# Computed maximum gap near the Fermi level, defect formation energy and outward shift of the neighbours for point defects in crystals that contain nitrogen

This table holds maximum gap near the Fermi level, defect formation energy and outward shift of the neighbours for 15 point defects in crystals that contain nitrogen. The calculations used PBEsol as implemented in GPAW.

```
crystal,crystal structure,defect,max. gap near the Fermi level (eV),defect formation energy (eV),mean outward shift of neighbours (Å)
Sc3Al2N5,C2/m,"N vacancy (site 1 of 3), cell of 29 atoms",0.366,3.59,0.074
Ge3N4,P6_3/m,"Ge-on-N antisite (site 2 of 2), cell of 28 atoms",0.765,4.16,0.402
Ge3Sn3N8,Imm2,"Ge vacancy (6-fold site), cell of 27 atoms",0.810,5.89,0.486
HfGe2N4,R3m,"Ge-on-Hf antisite (6-fold site), cell of 28 atoms",1.097,2.89,-0.114
Zr3Si3N8,R3,"N vacancy (next to 1 Si), cell of 27 atoms",1.407,3.22,-0.095
SiGe3Sn2N8,Pm,"Si-on-Ge antisite (site 1 of 3), cell of 28 atoms",1.451,-2.50,-0.096
ScAl2InN4,P2/m,"Sc-on-Al antisite (site 1 of 2), cell of 32 atoms",1.673,-1.31,0.079
Si3Ge3N8,R-3m,"Si-on-Ge antisite, cell of 28 atoms",1.701,-2.43,-0.062
Ge2SiN4,Imma,"Ge vacancy (4-fold site), cell of 27 atoms",1.797,7.77,0.253
Al5InN6,R3,"Al vacancy (site 1 of 3), cell of 23 atoms",1.925,9.19,0.297
InAlN2,R-3m,"Al-on-In antisite, cell of 28 atoms",2.064,-2.60,-0.131
Ca2IN,R-3m,"Ca vacancy, cell of 27 atoms",2.284,5.12,0.257
Si3N4,P31c,"Si vacancy (site 1 of 2), cell of 27 atoms",2.627,9.77,0.472
AlBN2,P3m1,"B-on-Al antisite (site 2 of 2), −2% biaxial strain in the (0001) plane, cell of 32 atoms",3.407,-0.41,-0.190
Si5GeN8,Pm,"Ge-on-Si antisite (site 2 of 5), cell of 28 atoms",3.916,2.61,0.077
```

Across the table, the outward shift of the neighbours ranges from -0.190 Å for the B-on-Al antisite in AlBN2 to 0.486 Å for the Ge vacancy in Ge3Sn3N8. The outward shift of the neighbours and the defect formation energy mostly go together: a larger outward shift of the neighbours usually means a higher defect formation energy. Compare the Sc-on-Al antisite in ScAl2InN4 and the N vacancy in Zr3Si3N8. The Sc-on-Al antisite in ScAl2InN4 has a larger outward shift of the neighbours (0.079 Å, against -0.095 Å for the N vacancy in Zr3Si3N8), but a lower defect formation energy (-1.31 eV, against 3.22 eV). The Ge-on-N antisite in Ge3N4 and the Ge vacancy in Ge2SiN4 break the trend too. The outward shift of the neighbours is 0.402 Å for the Ge-on-N antisite in Ge3N4 and 0.253 Å for the Ge vacancy in Ge2SiN4, so it is larger for the Ge-on-N antisite in Ge3N4. The defect formation energy is 4.16 eV for the Ge-on-N antisite in Ge3N4 and 7.77 eV for the Ge vacancy in Ge2SiN4, so the Ge-on-N antisite in Ge3N4's defect formation energy is lower. With -0.095 Å and -0.096 Å, the N vacancy in Zr3Si3N8 and the Si-on-Ge antisite in SiGe3Sn2N8 are nearly equal in outward shift of the neighbours. Their defect formation energy is not: 3.22 eV versus -2.50 eV.

The energies refer to neutral defects. Atoms added or removed come from or go to the pure elements.